**Minimum direct gaps of crystals that contain oxygen**

The minimum direct gaps of 18 crystals that contain oxygen were calculated with PBE in CP2K 2026.2, and the results are collected in the following table. We start from structures that had already been relaxed with r2SCAN. The mean atomic mass is simply obtained from the formula of each crystal, not from the calculations.

```
crystal	structure	minimum direct gap (eV)	mean atomic mass (u)
TiSnPb2O6	P4/mmm	1.702	67.70
BaWO4	I4_1/amd	4.553	64.19
Y2Hf2O7	Fd-3m	3.551	58.80
PbSO3	P2_1/m	3.307	57.45
YTaO4	P-4m2	2.918	55.64
YTaO4	P2/c	4.469	55.64
LaYO3	P-3m1	3.854	55.16
AgNbO3	R3c	2.072	49.75
NaLaSn2O6	P4/mmm	2.028	49.53
HfTiO4	P2_1	2.531	48.39
ScTaO4	Pc	3.108	48.32
Sr2MgTeO6	Fm-3m	2.540	42.31
NaLaScNbO6	C2/m	3.160	39.58
Zr3TiO8	P4/mmm	1.551	37.46
Y2ScAlO6	P-6m2	3.166	34.57
Sc2AsPO8	I-4m2	4.163	26.98
Si3GeO8	C2/m	3.990	23.74
TiSi3O8	Fmm2	4.248	21.68
```

In this set of crystals, knowing the mean atomic mass tells us little about the minimum direct gap. The minimum direct gap ranges from 1.551 eV for Zr3TiO8 up to 4.553 eV for BaWO4.